# Results for crystals of three elements: density and volume per atom

Using PET-MAD-S 1.6 in UPET, we computed the density and volume per atom of 14 crystals of three elements. The table summarizes these results. We list the mean atomic mass for reference. It derives from the formula, not from the calculations.

```
crystal,structure,density (g/cm³),mean atomic mass (u),volume per atom (Å³)
ZrHf5N6,P-6m2,12.7,89.0,11.60
NbWMo2,Cmm2,11.9,117.2,16.34
Lu6CdAu,Pm-3,11.4,169.9,24.71
Cu2AgSb,F-43m,8.9,89.2,16.64
Ge2Pb9C,P3m1,8.1,168.5,34.36
La3Cd2Hg,P-3m1,7.8,140.4,29.94
NbTlSi2,P6_3mc,7.4,88.4,19.93
CrReO6,P4/mmm,5.6,41.8,12.42
TiNbSi,P3m1,5.4,56.3,17.30
HfSi4C5,R3m,5.1,35.1,11.44
NaInH4,R-3m,3.5,23.6,11.20
Sr3Sc2S6,I4/mmm,3.2,49.6,25.67
Si3GeO8,C2,2.7,23.7,14.39
LiBO2,P2_1/c,2.2,12.4,9.22
```

At 34.36 Å³, Ge2Pb9C shows the largest volume per atom of the set. LiBO2 shows the smallest, with 9.22 Å³. A higher mean atomic mass usually goes with a larger volume per atom in this set. An exception appears for NbWMo2 and Sr3Sc2S6. Their mean atomic masses are 117.2 u and 49.6 u, so the mean atomic mass of NbWMo2 is higher. Their volumes per atom are 16.34 Å³ and 25.67 Å³, so the volume per atom of NbWMo2 is smaller.